## Comparing lattice parameter a, minimum optical phonon frequency and band gap across crystals of space group I-42d that contain tellurium

For 10 crystals of space group I-42d that contain tellurium, we worked out the lattice parameter a, minimum optical phonon frequency and band gap. The method was PBEsol, and the program was the unnamed code. The table shows the values.

```json
[
  {"crystal": "Hg2TeSe", "a (Å)": 6.323, "min. optical phonon at Γ (cm⁻¹)": 18.3, "band gap (eV)": 0.00},
  {"crystal": "InAuTe2", "a (Å)": 6.386, "min. optical phonon at Γ (cm⁻¹)": 21.9, "band gap (eV)": 0.00},
  {"crystal": "In2GeTe", "a (Å)": 6.358, "min. optical phonon at Γ (cm⁻¹)": 37.1, "band gap (eV)": 0.00},
  {"crystal": "In2SnTe", "a (Å)": 6.570, "min. optical phonon at Γ (cm⁻¹)": 31.9, "band gap (eV)": 0.00},
  {"crystal": "Sc2SnTe", "a (Å)": 6.334, "min. optical phonon at Γ (cm⁻¹)": -25.4, "band gap (eV)": 0.22},
  {"crystal": "Ga2GeTe", "a (Å)": 5.940, "min. optical phonon at Γ (cm⁻¹)": 53.6, "band gap (eV)": 0.24},
  {"crystal": "AlAuTe2", "a (Å)": 6.209, "min. optical phonon at Γ (cm⁻¹)": 22.7, "band gap (eV)": 0.25},
  {"crystal": "Cd2TeSe", "a (Å)": 6.286, "min. optical phonon at Γ (cm⁻¹)": 37.0, "band gap (eV)": 0.51},
  {"crystal": "AlAgTe2", "a (Å)": 6.282, "min. optical phonon at Γ (cm⁻¹)": 31.8, "band gap (eV)": 1.10},
  {"crystal": "AlCuTe2", "a (Å)": 5.995, "min. optical phonon at Γ (cm⁻¹)": 57.2, "band gap (eV)": 1.14}
]
```

There is a trend in the table. Crystals with a larger lattice parameter a tend to have a smaller band gap. Compare AlAgTe2 with Ga2GeTe. The lattice parameter a is larger for AlAgTe2 (6.282 Å) than for Ga2GeTe (5.940 Å). But the band gap of AlAgTe2 (1.10 eV) is larger than that of Ga2GeTe (0.24 eV). Of the crystals in the table, 3 contain indium. On average, their lattice parameter a is 6.438 Å. For the remaining ones it is 6.196 Å.

Measured band gaps are usually larger than those calculated with PBEsol. A negative value in this table marks an imaginary phonon frequency. If one appears, the structure is not stable in this form.